Computed gap between filled and empty levels and outward shift of the neighbours for selected point defects in crystals that contain tellurium

The table below listed the gap between filled and empty levels and outward shift of the neighbours of 20 point defects in crystals that contain tellurium, all calculated with PBE in GPAW 26.7.0.

| crystal | crystal structure | defect | gap between filled and empty levels (eV) | mean outward shift of neighbours (Å) |
|---|---|---|---|---|
| ZnCdTe2 | P3m1 | Cd vacancy, cell of 35 atoms | 0.0 | -0.266 |
| CdCu2SnTe4 | I-42m | Cd vacancy, cell of 31 atoms | 0.0 | -0.215 |
| Cd4Hg2Te5S | P3m1 | Cd vacancy (site 4 of 4), cell of 35 atoms | 0.0 | -0.208 |
| Ga7Te10 | R32 | Te vacancy (site 5 of 5), cell of 33 atoms | 0.8 | -0.134 |
| SnBiSbTe4 | – | Te vacancy (next to 3 Sb and 3 Sn), sheet, cell of 27 atoms | 0.1 | -0.109 |
| WTeSe | – | Te vacancy, sheet, cell of 35 atoms | 1.1 | -0.100 |
| BiSbTe2Se | – | Te vacancy (next to 2 Bi and 1 Sb), sheet, cell of 19 atoms | 0.5 | -0.095 |
| GeBiSbTe4 | – | Te vacancy (next to 3 Bi), sheet, cell of 27 atoms | 0.4 | -0.094 |
| Bi2TeSe2 | – | Se-on-Te antisite, sheet, cell of 35 atoms | 1.0 | -0.089 |
| ZnTe | zinc blende | Zn-on-Te antisite, cell of 32 atoms | 0.0 | -0.062 |
| InBi2SbTe3Se3 | – | Sb-on-Bi antisite (next to 4 Se and 2 Te), sheet, cell of 20 atoms | 0.7 | -0.050 |
| MgCu2SnTe4 | I-4 | Mg-on-Sn antisite, cell of 32 atoms | 0.0 | -0.035 |
| InBi2SbTe6 | – | Te vacancy (next to 2 Bi and 1 In), sheet, cell of 19 atoms | 0.2 | 0.029 |
| MoTeS | – | Te-on-S antisite, sheet, cell of 36 atoms | 1.1 | 0.036 |
| SrCaTeS | R3m | S vacancy, cell of 27 atoms | 0.3 | 0.043 |
| GaTe | – | Ga-on-Te antisite, sheet, cell of 36 atoms | 0.0 | 0.051 |
| GeSnTeSe | R3m | Sn vacancy, cell of 27 atoms | 0.0 | 0.203 |
| Be2Cd2TeS3 | P3m1 | Cd-on-Be antisite (site 1 of 2), cell of 32 atoms | 0.0 | 0.253 |
| Pt2TeSe3 | – | Te-on-Pt antisite (next to 3 Se and 3 Te), sheet, cell of 24 atoms | 0.3 | 0.261 |
| Zn5TeC2 | P-62m | Te-on-C antisite, −2% biaxial strain in the (0001) plane, cell of 24 atoms | 0.0 | 0.436 |

In this set, the outward shift of the neighbours ranged from -0.266 Å for the Cd vacancy in ZnCdTe2 to 0.436 Å for the Te-on-C antisite in Zn5TeC2. The gap between filled and empty levels did not follow the outward shift of the neighbours in any clear way here.